For 17 crystals that contain tantalum, the table gives the densities of states near the Fermi level as we calculate them with LDA, using SIESTA. Before these calculations, PBE relaxes all crystal structures. The formula alone gives the mean atomic mass, so this column is not a calculated result.

```json
[
  {"crystal": "Ta2NbC3", "structure": "Immm", "DOS within 0.2 eV of the Fermi level (states/eV per atom)": 0.32, "mean atomic mass (u)": 81.8},
  {"crystal": "TaSi2", "structure": "P6_222", "DOS within 0.2 eV of the Fermi level (states/eV per atom)": 0.37, "mean atomic mass (u)": 79.0},
  {"crystal": "TaNbCN", "structure": "Cm", "DOS within 0.2 eV of the Fermi level (states/eV per atom)": 0.52, "mean atomic mass (u)": 75.0},
  {"crystal": "TiTa3NbC5", "structure": "Imm2", "DOS within 0.2 eV of the Fermi level (states/eV per atom)": 0.31, "mean atomic mass (u)": 74.4},
  {"crystal": "TaNbW2", "structure": "C2/c", "DOS within 0.2 eV of the Fermi level (states/eV per atom)": 0.73, "mean atomic mass (u)": 160.4},
  {"crystal": "TaSbSe5", "structure": "I4mm", "DOS within 0.2 eV of the Fermi level (states/eV per atom)": 0.47, "mean atomic mass (u)": 99.7},
  {"crystal": "TiTaNbC3", "structure": "I4mm", "DOS within 0.2 eV of the Fermi level (states/eV per atom)": 0.34, "mean atomic mass (u)": 59.6},
  {"crystal": "Ta2CoMo", "structure": "Heusler", "DOS within 0.2 eV of the Fermi level (states/eV per atom)": 0.87, "mean atomic mass (u)": 129.2},
  {"crystal": "TiTaNbSi6", "structure": "P2", "DOS within 0.2 eV of the Fermi level (states/eV per atom)": 0.25, "mean atomic mass (u)": 54.5},
  {"crystal": "TaNb2P3", "structure": "P-3m1", "DOS within 0.2 eV of the Fermi level (states/eV per atom)": 0.73, "mean atomic mass (u)": 76.6},
  {"crystal": "Ta4N5", "structure": "I4/m", "DOS within 0.2 eV of the Fermi level (states/eV per atom)": 0.18, "mean atomic mass (u)": 88.2},
  {"crystal": "TaCo6Mo", "structure": "P4/mmm", "DOS within 0.2 eV of the Fermi level (states/eV per atom)": 1.05, "mean atomic mass (u)": 78.8},
  {"crystal": "Ta2W3N5", "structure": "P-6m2", "DOS within 0.2 eV of the Fermi level (states/eV per atom)": 0.35, "mean atomic mass (u)": 98.3},
  {"crystal": "TiTaPd2Si4", "structure": "Pm", "DOS within 0.2 eV of the Fermi level (states/eV per atom)": 0.35, "mean atomic mass (u)": 69.2},
  {"crystal": "TaWC2", "structure": "P4/mmm", "DOS within 0.2 eV of the Fermi level (states/eV per atom)": 0.41, "mean atomic mass (u)": 97.2},
  {"crystal": "TaVO4", "structure": "Cmmm", "DOS within 0.2 eV of the Fermi level (states/eV per atom)": 0.60, "mean atomic mass (u)": 49.3},
  {"crystal": "Hf2Ta3C5", "structure": "C2/m", "DOS within 0.2 eV of the Fermi level (states/eV per atom)": 0.27, "mean atomic mass (u)": 96.0}
]
```

Sorting by density of states near the Fermi level leaves the mean atomic mass without a clear pattern.